**Results for crystals of three elements: maximum zone-centre phonon frequency without LO shift, longitudinal speed of sound and mean nearest-neighbour distance**

The table lists the maximum zone-centre phonon frequency without LO shift, longitudinal speed of sound and mean nearest-neighbour distance of 8 crystals of three elements, calculated with EAM in LAMMPS.

```
crystal,structure,"max. phonon at Γ, no LO shift (cm⁻¹)",longitudinal speed of sound (km/s),mean nearest-neighbour distance (Å)
AgAuPt2,C2/m,188.8,3.8,2.773
Co2NiPt,R3m,296.5,4.5,2.513
Ta5W4Mo,P4/mmm,204.3,4.6,2.792
Fe2CoPd,P-6m2,278.6,4.8,2.532
Co6NiPt,P4/mmm,302.6,4.9,2.505
FeCoPd2,Cmmm,254.9,5.1,2.642
TiTaMo2,P4mm,257.5,5.4,2.768
TiTaMo2,Heusler,243.2,5.5,2.778
```

In most pairs, the crystal with the higher maximum zone-centre phonon frequency without LO shift has the smaller mean nearest-neighbour distance. Compare Ta5W4Mo with AgAuPt2: the maximum zone-centre phonon frequency without LO shift is 204.3 cm⁻¹ against 188.8 cm⁻¹, while the mean nearest-neighbour distance is 2.792 Å against 2.773 Å, so Ta5W4Mo has the larger mean nearest-neighbour distance despite the higher maximum zone-centre phonon frequency without LO shift. At 2.792 Å, the mean nearest-neighbour distance of Ta5W4Mo is the largest in the set, and at 2.505 Å, that of Co6NiPt is the smallest.